## Germanium-doped crystals, calculated substitution energy and density of states near the Fermi level

GPAW 26.7.0 calculations with PBE gave the substitution energy and density of states near the Fermi level of the 10 germanium-doped crystals set out in the table.

| crystal | crystal structure | defect | substitution energy (eV) | DOS within 0.4 eV of the Fermi level (states/eV per atom) |
|---|---|---|---|---|
| Ca3TiBi2C | P-6m2 | Ge-doped, cell of 28 atoms | 0.402 | 0.70 |
| RuBiO3 | R3c | Ge-doped, cell of 30 atoms | 0.252 | 0.65 |
| AlPt3 | I4/mcm | Ge-doped, cell of 32 atoms | 1.386 | 0.51 |
| AuSb2 | Pa-3 | Ge-doped, cell of 24 atoms | 0.247 | 0.44 |
| Nb2AlC | P6_3/mmc | Ge-doped, cell of 32 atoms | 0.069 | 0.38 |
| PdRuSi4 | R-3m | Ge-doped, cell of 24 atoms | 0.350 | 0.37 |
| Ga3Te4 | Fd-3m | Ge-doped, cell of 28 atoms | 0.346 | 0.32 |
| ScAlAs2 | R-3m | Ge-doped, cell of 28 atoms | 0.892 | 0.24 |
| WSi2 | I4/mmm | Ge-doped, cell of 27 atoms | 0.730 | 0.15 |
| SiPb | wurtzite | Ge-doped, cell of 36 atoms | -0.497 | 0.13 |

The substitution energy is highest for Ge-doped AlPt3 (1.386 eV) and lowest for Ge-doped SiPb (-0.497 eV). Sorting by substitution energy does not bring the density of states near the Fermi level into any recognisable order here. The 3 crystals that contain aluminium have a mean substitution energy of 0.782 eV, against 0.261 eV for the others. Neutral defects throughout. The energies assume atoms are exchanged with the pure elements.